# Volume per atom and degree of spin polarisation near the Fermi level in crystals that contain cobalt, calculated values

The table lists volume per atom and degree of spin polarisation near the Fermi level for 8 crystals that contain cobalt. All values were calculated with optB88-vdW in VASP.

```json
[
  {"crystal": "Co3W", "structure": "Cu3Au type", "volume per atom (Å³)": 11.6, "degree of spin polarisation (%)": 13.6},
  {"crystal": "CoMo", "structure": "CsCl type", "volume per atom (Å³)": 13.4, "degree of spin polarisation (%)": 26.0},
  {"crystal": "MnInFeCo", "structure": "F-43m", "volume per atom (Å³)": 13.5, "degree of spin polarisation (%)": 31.1},
  {"crystal": "AlFeCo2", "structure": "Heusler", "volume per atom (Å³)": 11.5, "degree of spin polarisation (%)": 48.1},
  {"crystal": "FeCo", "structure": "Amm2", "volume per atom (Å³)": 11.3, "degree of spin polarisation (%)": 63.0},
  {"crystal": "MnFeCoSn", "structure": "F-43m", "volume per atom (Å³)": 13.2, "degree of spin polarisation (%)": 70.4},
  {"crystal": "Mn3AlCo4", "structure": "Im-3m", "volume per atom (Å³)": 11.4, "degree of spin polarisation (%)": 83.5},
  {"crystal": "CoNiO3", "structure": "R-3", "volume per atom (Å³)": 8.9, "degree of spin polarisation (%)": 90.5}
]
```

Volume per atom and degree of spin polarisation near the Fermi level tend to move in opposite directions. Where the volume per atom is larger, the degree of spin polarisation near the Fermi level is mostly lower. MnInFeCo goes against this: its volume per atom is larger than that of Co3W (13.5 Å³ against 11.6 Å³), yet its degree of spin polarisation near the Fermi level is higher (31.1 % against 13.6 %).

MnFeCoSn and AlFeCo2 also break the trend. MnFeCoSn has the larger volume per atom (13.2 Å³ against 11.5 Å³), but its degree of spin polarisation near the Fermi level of 70.4 % is higher than the 48.1 % of AlFeCo2. The highest degree of spin polarisation near the Fermi level is that of CoNiO3, at 90.5 %. The lowest degree of spin polarisation near the Fermi level is that of Co3W, at 13.6 %.